Listed below are the net spin moments per atom of 7 crystals that contain nickel, as calculated with RPBE in the unnamed code. All structures were first relaxed with PBE, and these relaxed structures were used here. Mean atomic masses are derived from the formulas and do not come from the calculations.

```
crystal    structure  mean atomic mass (u)  net moment per atom (μB)
NiAu            R-3m                 127.8                     0.222
Fe2Ni5Cu        Pmmm                  58.6                     1.132
FeCoNi          P3m1                  57.8                     1.631
Fe2NiPt         C2/m                  91.4                     1.637
Fe2CoNi2          Cm                  57.6                     1.647
MnFeCoNi2         Pm                  57.4                     1.751
MnFeCoNi2         Pc                  57.4                     1.752
```

At the top end of the net spin moment per atom range stands MnFeCoNi2 (Pc) with 1.752 μB. The bottom end is NiAu with 0.222 μB. As a tendency, mean atomic mass drops as net spin moment per atom grows. Entries with a larger net spin moment per atom generally show a lower mean atomic mass. Not every pair follows this. Fe2NiPt has a larger net spin moment per atom than Fe2Ni5Cu, 1.637 μB against 1.132 μB, yet its mean atomic mass is higher: 91.4 u against 58.6 u. With net spin moment per atom values of 1.631 μB and 1.637 μB, FeCoNi and Fe2NiPt are almost alike in this respect. Their mean atomic mass, however, differs clearly, at 57.8 u and 91.4 u.